Listed below are 17 nitrogen-doped crystals that contain oxygen with their substitution energy and maximum gap near the Fermi level. All values were computed with PBEsol using GPAW.

```
crystal     crystal structure                                                             defect  substitution energy (eV)  max. gap near the Fermi level (eV)
Ba3ZrSn2O9             P4/mmm                                          N-doped, cell of 30 atoms                     5.078                                 0.5
Zr2HfGeO8                 I-4                                          N-doped, cell of 24 atoms                     5.346                                 2.7
ZrO2                 P4_2/mnm                                          N-doped, cell of 24 atoms                     5.487                                 2.6
SiO2                   P3_121                                          N-doped, cell of 27 atoms                     5.239                                 4.1
La2O3                  P6/mmm  N-doped, +2% biaxial strain in the (0001) plane, cell of 30 atoms                     5.402                                 0.8
TiSiO4                   Cmmm                                          N-doped, cell of 24 atoms                     4.851                                 0.7
IClO                      R-3                                          N-doped, cell of 36 atoms                     3.221                                 0.9
ScAlCu2O4               P-3m1                                          N-doped, cell of 32 atoms                     4.649                                 1.8
ZrHfSi2O8                 I-4                                          N-doped, cell of 24 atoms                     4.955                                 2.8
TaNbV2O10                  P4                                          N-doped, cell of 28 atoms                     5.393                                 0.8
ZrTi3O8                    Cm                                          N-doped, cell of 36 atoms                     4.978                                 1.3
ZnO                  P4_2/mnm                                          N-doped, cell of 32 atoms                     4.453                                 0.6
CdH2O2                      –                                   N-doped, sheet, cell of 35 atoms                     4.491                                 1.6
YNbSi2O8                  I-4                                          N-doped, cell of 24 atoms                     4.689                                 1.4
TiO2                 P4_2/mnm                                          N-doped, cell of 24 atoms                     4.994                                 1.2
Mg2ZnO3                 P-3m1  N-doped, +3% biaxial strain in the (0001) plane, cell of 24 atoms                     5.006                                 2.2
GeO2                   P3_121                                          N-doped, cell of 27 atoms                     4.602                                 1.8
```

The substitution energy does not follow the maximum gap near the Fermi level in any consistent way here. Extremes of maximum gap near the Fermi level: maximum 4.1 eV (N-doped SiO2), minimum 0.5 eV (N-doped Ba3ZrSn2O9). Energies are for neutral defects. Atoms removed or added are exchanged with the pure elements.